# Table of surface energy and mean nearest-neighbour distance for films that contain oxygen

Calculated values of surface energy and mean nearest-neighbour distance are given for 9 films that contain oxygen. All calculations were carried out in SevenNet at the SevenNet-0 level.

| crystal | crystal structure | film | surface energy (J/m²) | mean nearest-neighbour distance (Å) |
|---|---|---|---|---|
| CsClO4(001) | F-43m | 8.1 Å | 0.1 | 1.77 |
| LiTaO3(0001) | R-3 | 19.3 Å | 0.3 | 1.97 |
| KLaTiO4(100) | P4/nmm | 3.8 Å | 0.6 | 2.08 |
| CdO(110) | zinc blende | 7.2 Å | 0.6 | 2.16 |
| ZnO(110) | zinc blende | 8.2 Å | 0.9 | 1.95 |
| GePbO4(010) | Cmmm | 3.4 Å | 0.9 | 1.98 |
| MgZnCdO3(11-20) | P3m1 | 9.4 Å | 1.2 | 2.05 |
| NaNbO2(11-20) | P6_3/mmc | 4.5 Å | 1.4 | 2.06 |
| Al4SiO8(001) | C2/m | 22.3 Å | 1.6 | 1.78 |

When the surface energy is compared with the mean nearest-neighbour distance across the table, no systematic trend emerges. The surface energies range from 0.1 J/m² for CsClO4(001) to 1.6 J/m² for Al4SiO8(001).